Computed band gap, volume per atom, effective electron mass and formation energy of crystals of four elements

Listed below are the band gap, volume per atom, effective electron mass and formation energy of 11 crystals of four elements. The values were calculated with VASP at the r2SCAN+D3(BJ) level.

\begin{tabular}{lrrrrr}
\hline
crystal & structure & band gap (eV) & volume per atom (Å³) & electron mass (mₑ) & formation energy (eV/atom) \\
\hline
K2CaH2Br2 & P4/mmm & 4.01 & 28.4 & 0.8 & -1.39 \\
MnH4S2Cl2 & C2/m & 2.54 & 16.4 & 1.2 & -0.66 \\
Bi2SeSCl2 & Pmc2\_1 & 2.15 & 27.3 & 0.6 & -0.81 \\
BiSbS2I2 & Pmn2\_1 & 1.88 & 30.6 & 0.4 & -0.59 \\
Mg2Sc2Te2S3 & P-3m1 & 1.86 & 25.7 & 2.1 & -1.44 \\
GaBAsN & Amm2 & 1.76 & 16.3 & 0.6 & -0.35 \\
NbSeSBr2 & C2/m & 1.21 & 24.7 & 1.3 & -1.07 \\
Ga8Te3Se3S2 & Pm & 1.08 & 25.9 & 0.2 & -0.58 \\
Bi2Sb4Te3Se6 & C2/m & 0.60 & 29.5 & 0.1 & -0.25 \\
Bi4Te3SeS2 & Cm & 0.54 & 30.9 & 0.1 & -0.38 \\
ZrSn3Se7S & Cm & 0.52 & 25.9 & 0.5 & -0.70 \\
\hline
\end{tabular}

When the crystals are divided according to whether they contain bismuth, mean effective electron masses of 0.3 mₑ (for the 4 that do) and 1.0 mₑ (for the others) are obtained. A broad inverse correlation between formation energy and effective electron mass is observed, with a higher formation energy mostly going together with a smaller effective electron mass. This tendency is not followed by GaBAsN and BiSbS2I2. Although the formation energy of GaBAsN is higher (−0.35 eV/atom against −0.59 eV/atom), its effective electron mass of 0.6 mₑ is larger than the 0.4 mₑ of BiSbS2I2. It is not shown by such calculations that all of these crystals can be produced, and several are known only from theory.